Calculated formation energies of crystals that contain germanium

The following values of formation energies were obtained from rev-vdW-DF2 calculations in Quantum ESPRESSO for 13 crystals that contain germanium. The mean atomic mass follows from the chemical formula alone and is not a result of the calculations.

| crystal | mean atomic mass (u) | formation energy (eV/atom) |
|---|---|---|
| Ge2SnPbTe5 (P3m1) | 123.2 | -0.16 |
| GePb4C3 (R3m) | 117.2 | 1.25 |
| SiGe2PbTe5 (P3m1) | 113.2 | -0.07 |
| GeSb4Te6S (P-3m1) | 113.1 | -0.16 |
| GaGe2SbTe5 (R3m) | 108.3 | -0.11 |
| Ge2As2Te5 (P-3m1) | 103.7 | -0.03 |
| GeSnTeSe (Pmc2_1) | 99.5 | -0.22 |
| Ge2Sn (I4/mmm) | 88.0 | 0.22 |
| Ge2TeSe (P4/mmm) | 88.0 | -0.14 |
| GeSn3AsS2Cl (Pm) | 75.4 | -0.46 |
| SiGe2 (I4/mmm) | 57.8 | 0.42 |
| Si6Ge3Pb2C5 (P3m1) | 53.8 | 0.34 |
| Ge2NF (Aem2) | 44.6 | -0.44 |

The formation energy ranges from -0.46 eV/atom for GeSn3AsS2Cl to 1.25 eV/atom for GePb4C3. Knowing the formation energy of a crystal in this table gives no clear indication of its mean atomic mass. The 4 crystals that contain lead have a mean formation energy of 0.34 eV/atom, while the others have a mean of -0.10 eV/atom.